This section reports density of states near the Fermi level, mean nearest-neighbour distance and density of 9 crystals that contain sulfur, computed with PBEsol in Quantum ESPRESSO 7.5.

```
crystal,DOS within 0.2 eV of the Fermi level (states/eV per atom),mean nearest-neighbour distance (Å),density (g/cm³)
NaSr2OsS6 (Fm-3m),0.877,2.5395,4.38
LiZr2S4 (C2/m),0.316,2.5502,3.84
Nb5S4 (I4/m),0.514,2.4919,6.52
Cd5Se4S (Immm),0.296,2.7700,6.92
CdPbS2 (P4/mmm),0.142,2.8300,7.01
TlCo2S2 (I4/mmm),0.646,2.3921,7.60
Cd2TeS (R-3m),0.253,2.7965,6.92
Mo2SbS2 (P2_1/m),0.323,2.4420,6.81
Cd3Te2S (P-3m1),0.296,2.8706,7.04
```

Of the crystals listed, NaSr2OsS6 has the highest density of states near the Fermi level, at 0.877 states/eV per atom, and CdPbS2 the lowest, at 0.142 states/eV per atom. There is a tendency for the mean nearest-neighbour distance to be smaller in crystals whose density of states near the Fermi level is higher, with some exceptions.

The tendency does not hold for NaSr2OsS6 compared with Mo2SbS2. With a higher density of states near the Fermi level (0.877 states/eV per atom, against 0.323 states/eV per atom for Mo2SbS2), NaSr2OsS6 has a larger mean nearest-neighbour distance, 2.5395 Å against 2.4420 Å. A mean density of states near the Fermi level of 0.247 states/eV per atom is found for the 4 crystals that contain cadmium, and one of 0.535 states/eV per atom for the rest.